Calculations with r2SCAN+D4, run in the unnamed plane-wave code, gave the electronic permittivity, density, mean nearest-neighbour distance and maximum zone-centre phonon frequency without LO shift of 8 crystals that contain indium, which are listed in the table.

```
crystal    structure  electronic relative permittivity  density (g/cm³)  mean nearest-neighbour distance (Å)  max. phonon at Γ, no LO shift (cm⁻¹)
InSe            Pnnm                             10.27              6.0                                2.644                                   236
In2Te5          I4/m                             12.03              5.9                                2.858                                   194
MgGaInO4        Imma                              3.57              5.6                                2.015                                   653
LiInSe2        I-42d                              5.36              4.5                                2.550                                   355
Be2InCuS4      I-42m                              6.13              3.9                                2.197                                   554
Mg2InAgS4      I-42m                              4.83              3.6                                2.460                                   351
KMg2InS4       I-42m                              4.19              2.8                                2.531                                   340
LiMg2InS4      I-42m                              4.17              2.8                                2.439                                   376
```

Across the table, the mean nearest-neighbour distance was generally larger for crystals whose electronic permittivity was higher. Be2InCuS4 did not follow this tendency. Its electronic permittivity was higher than that of KMg2InS4 (6.13 against 4.19), yet its mean nearest-neighbour distance was smaller, at 2.197 Å against 2.531 Å. The 4 crystals that contain magnesium had a mean electronic permittivity of 4.19, against 8.45 for the remaining crystals.